## Crystals of two elements: calculated minimum direct gaps

For 15 crystals of two elements, we calculated the minimum direct gaps with LDA, using FLEUR, and the results are collected in the table below. The crystal structures used here had been relaxed beforehand with a different method, PBEsol. The mean atomic mass is included for reference and is obtained from the formula alone, not from the calculations.

| crystal | mean atomic mass (u) | minimum direct gap (eV) |
|---|---|---|
| PbTe (rock salt) | 167.4 | 0.618 |
| CsAu (CsCl type) | 164.9 | 1.353 |
| OsSb2 (Pnnm) | 144.6 | 0.758 |
| MgTe (zinc blende) | 76.0 | 2.241 |
| Na2Te (antifluorite) | 57.9 | 1.901 |
| AlAs (zinc blende) | 51.0 | 1.769 |
| Zr3N4 (I-43d) | 47.1 | 0.757 |
| Y2O3 (P6/mmm) | 45.2 | 2.034 |
| Y2O3 (R-3c) | 45.2 | 4.506 |
| SrF2 (Pnma) | 41.9 | 6.988 |
| Si5Ge (Imm2) | 35.5 | 0.930 |
| AlCl3 (R-3c) | 33.3 | 3.259 |
| NaF (rock salt) | 21.0 | 5.961 |
| AlN (rock salt) | 20.5 | 5.737 |
| Si3N4 (P6_3/m) | 20.0 | 4.350 |

Of all the entries, SrF2 reaches the largest minimum direct gap, 6.988 eV, whereas PbTe shows the smallest, 0.618 eV. In general, the mean atomic mass is lower where the minimum direct gap is larger, although the trend is not strict. The trend does not hold for MgTe and Si5Ge. Although the minimum direct gap of MgTe, 2.241 eV, is larger than that of Si5Ge, 0.930 eV, its mean atomic mass is higher, at 76.0 u against 35.5 u. The minimum direct gap of OsSb2 (0.758 eV) is close to that of Zr3N4 (0.757 eV), whereas their mean atomic mass is clearly different (144.6 u and 47.1 u).